Here we collect the mean nearest-neighbour distance and band gap of 8 films with (111) faces that contain oxygen. Every value was calculated with PBEsol, using VASP.

```
crystal        crystal structure                     film  mean nearest-neighbour distance (Å)  band gap (eV)
Li2O(111)                      –  13 Å, Li at the surface                                 1.98           3.01
Na3LiO2(111)                   –  13 Å, Li at the surface                                 2.37           2.13
CeO2(111)               fluorite                    6.2 Å                                 2.29           1.89
Na2O(111)                      –  13 Å, Na at the surface                                 2.40           1.65
Ag2O(111)                  Pn-3m                    5.4 Å                                 2.04           0.73
Cu2O(111)                  Pn-3m                    7.3 Å                                 1.83           0.61
KNa3O2(111)                    –   13 Å, K at the surface                                 2.42           0.55
Na2Li8O5(111)                  –  13 Å, Na at the surface                                 2.01           0.17
```

The mean nearest-neighbour distance does not follow the band gap in any obvious way across this set of crystals. The band gap ranges from 0.17 eV for Na2Li8O5(111) up to 3.01 eV for Li2O(111).